**Values of minimum direct gap, ionisation energy and electron affinity for films with (001) faces**

With LDA in GPAW 26.7.0, the minimum direct gap, ionisation energy and electron affinity were calculated for 12 films with (001) faces, and the table collects the results. The calculations start from structures relaxed earlier with r2SCAN.

| crystal | crystal structure | film | minimum direct gap (eV) | ionisation energy (eV) | electron affinity (eV) |
|---|---|---|---|---|---|
| BaO(001) | rock salt | 8.2 Å | 2.246 | 3.4 | 1.317 |
| PbSe(001) | rock salt | 6.2 Å | 1.255 | 4.7 | 3.437 |
| CdSb(001) | Pbca | 8.5 Å | 0.754 | 4.8 | 4.005 |
| KSbS2(001) | C2/c | 14.6 Å | 1.248 | 5.0 | 3.708 |
| BaTeO3(001) | P2_1/m | 13.5 Å | 2.835 | 5.4 | 2.689 |
| GaAs(001) | Pa-3 | 3.5 Å | 1.879 | 5.5 | 3.891 |
| AlAs(001) | Pa-3 | 3.5 Å | 2.103 | 5.8 | 3.968 |
| MgSiO3(001) | C2/c | 9.8 Å | 3.256 | 6.5 | 3.360 |
| PbF2(001) | Pnma | 7.6 Å | 4.543 | 6.5 | 2.240 |
| CaCl2(001) | Pnnm | 10.3 Å | 4.852 | 6.9 | 2.152 |
| MgC2(001) | I4/mmm | 16.9 Å | 2.115 | 7.0 | 5.093 |
| Li2SO4(001) | P2_1/c | 7.9 Å | 5.816 | 7.2 | 1.431 |

The electron affinity ranges from 1.317 eV for BaO(001) to 5.093 eV for MgC2(001). A larger electron affinity mostly goes with a smaller minimum direct gap. The tendency does not hold for MgC2(001) and KSbS2(001): the electron affinity of MgC2(001) is larger (5.093 eV against 3.708 eV), but its minimum direct gap, 2.115 eV, is larger than that of KSbS2(001), 1.248 eV. Averaged over the 4 crystals that contain oxygen, the electron affinity is 2.199 eV, against 3.562 eV for the rest.